The following table gathers calculated basal-plane Drude plasma energy and product of resistivity and mean free path for 7 crystals of two elements. The calculations were performed in SIESTA at the WC level.

| crystal | structure | basal-plane Drude plasma energy (eV) | resistivity × mean free path (×10⁻¹⁶ Ω m²) |
|---|---|---|---|
| Na2Li | P-3m1 | 5.95 | 13.73 |
| LiAg | I4_1/amd | 6.30 | 10.44 |
| SrSi2 | CdI2 type | 3.56 | 32.27 |
| PdTe2 | CdI2 type | 5.96 | 12.39 |
| AuPd | P4/mmm | 6.64 | 9.44 |
| AlAg | P4/mmm | 8.33 | 8.13 |
| LiPt | WC type | 8.11 | 9.69 |

The product of resistivity and mean free path is largest for SrSi2, with 32.27 ×10⁻¹⁶ Ω m², and smallest for AlAg, with 8.13 ×10⁻¹⁶ Ω m². There is a general tendency for the product of resistivity and mean free path to be smaller in those crystals whose basal-plane Drude plasma energy is higher. Compare LiPt with AuPd. With 8.11 eV against 6.64 eV, LiPt has a higher basal-plane Drude plasma energy, yet its product of resistivity and mean free path of 9.69 ×10⁻¹⁶ Ω m² is larger than the 9.44 ×10⁻¹⁶ Ω m² of AuPd.